# Density, formation energy and volume per atom of crystals that contain lanthanum

We calculated the density, formation energy and volume per atom of 17 crystals that contain lanthanum with MACE-MPA-0. The calculations were run in MACE 0.3.16. The results are in the table.

```
crystal              density (g/cm³)  formation energy (eV/atom)  volume per atom (Å³)
La2LuAl3O9 (P-3m1)              7.02                      −3.396                 10.69
La3LuAl4O12 (Im-3m)             6.86                      −3.411                 10.79
LaScAlGaO6 (R3)                 5.61                      −3.076                 11.15
La2BeSnO6 (R-3)                 6.91                      −2.778                 12.06
LaLu2AlO6 (Pmn2_1)              7.62                      −3.412                 13.33
LaLuY2O6 (Cm)                   6.80                      −3.637                 14.35
Ba2LaTlCu2O7 (Pmm2)             7.09                      −1.961                 15.44
La3LuO6 (R-3)                   6.60                      −3.676                 17.30
LaGa3Cu (I4mm)                  6.98                      −0.570                 19.59
La2TiAlS6 (P4/mmm)              4.35                      −1.505                 20.79
LaCuAg (P-6m2)                  7.40                      −0.237                 23.21
LaLuS3 (Pnma)                   5.62                      −2.155                 24.23
La8Te3Se3N4 (Pm)                6.04                      −1.766                 27.29
La6InCdC2 (P4/mmm)              6.49                      −0.282                 27.77
LaMg2 (P6_3/mmc)                3.69                       0.037                 28.10
La10Si3Ge3 (P-62m)              5.98                      −0.643                 29.33
KLaBi (Imm2)                    5.74                      −0.415                 37.30
```

The volume per atom and the formation energy tend to rise together. A crystal with a larger volume per atom usually has a higher formation energy too. An exception is La3LuO6. Its volume per atom is larger than that of LaScAlGaO6, at 17.30 Å³ against 11.15 Å³. Its formation energy is lower, though, at −3.676 eV/atom against −3.076 eV/atom. We split the table into two groups. The 8 crystals that contain oxygen have a mean formation energy of −3.168 eV/atom. The others average −0.837 eV/atom. Of all the crystals, LaMg2 has the highest formation energy (0.037 eV/atom). La3LuO6 has the lowest formation energy (−3.676 eV/atom).